Calculations with PET-OMat-S in UPET 0.3.1 provided the Poisson's ratio, mean nearest-neighbour distance, Debye temperature and Young's modulus of the 10 crystals that contain carbon collected in the following table.

| crystal | structure | Poisson's ratio | mean nearest-neighbour distance (Å) | elastic Debye temperature (K) | Young's modulus (GPa) |
|---|---|---|---|---|---|
| NbWMoC3 | Amm2 | 0.244 | 2.21 | 659.2 | 505.87 |
| NbVC2 | Imma | 0.244 | 2.15 | 772.0 | 435.25 |
| Ti7C3N4 | I4mm | 0.224 | 2.12 | 892.6 | 424.29 |
| HfNb2CN2 | P3m1 | 0.288 | 2.24 | 539.9 | 338.00 |
| Ta4NbCrC4 | C2/m | 0.269 | 2.16 | 470.9 | 336.45 |
| WMoC | R3m | 0.328 | 2.13 | 417.8 | 289.74 |
| TiTaC | P3m1 | 0.302 | 2.16 | 405.9 | 216.80 |
| ScRe2SiC | Cmcm | 0.372 | 2.18 | 326.9 | 159.96 |
| Si14GeC | P3m1 | 0.233 | 2.28 | 580.0 | 140.82 |
| Mn6Ni2CN | P4/mmm | 0.292 | 2.08 | 375.7 | 115.28 |

The values of the Young's modulus span the interval between 115.28 GPa, found for Mn6Ni2CN, and 505.87 GPa, found for NbWMoC3. A higher Young's modulus is, for the most part, accompanied by a higher Debye temperature. One deviation concerns WMoC and Si14GeC. The Young's modulus is higher for WMoC, at 289.74 GPa against 140.82 GPa, but the Debye temperature of WMoC, 417.8 K, is lower than that of Si14GeC, 580.0 K. Taken as a group, the 4 crystals that contain niobium reach a mean Young's modulus of 403.89 GPa. The mean for the rest of the table is 224.48 GPa.